This entry recorded the degree of spin polarisation near the Fermi level, volume per atom and maximum atomic spin moment of 7 crystals that contain nickel. All values were calculated at the r2SCAN level with the unnamed code.

```
crystal            degree of spin polarisation (%)  volume per atom (Å³)  max. spin moment of an atom (μB)
Mn5Ni4Pt (P4/mmm)                               12                  12.9                              3.90
Ni2CuIr3 (P3m1)                                 10                  12.9                              0.93
Mn2Ni3Ir3 (P4mm)                                24                  12.6                              3.42
Al4CoNi3 (P4/mmm)                                6                  11.7                              1.05
Fe4Co3Ni (I4/mmm)                               67                  11.5                              3.11
Al2FeNi5 (I4/mmm)                               52                  11.2                              2.82
FeCo3Ni3 (R3m)                                  71                  10.8                              2.81
```

A larger volume per atom mostly went together with a lower degree of spin polarisation near the Fermi level. Not every crystal followed this tendency. Mn5Ni4Pt, with a volume per atom of 12.9 Å³, had a larger volume per atom than Al4CoNi3 (11.7 Å³), yet its degree of spin polarisation near the Fermi level of 12 % was higher than the 6 % of Al4CoNi3.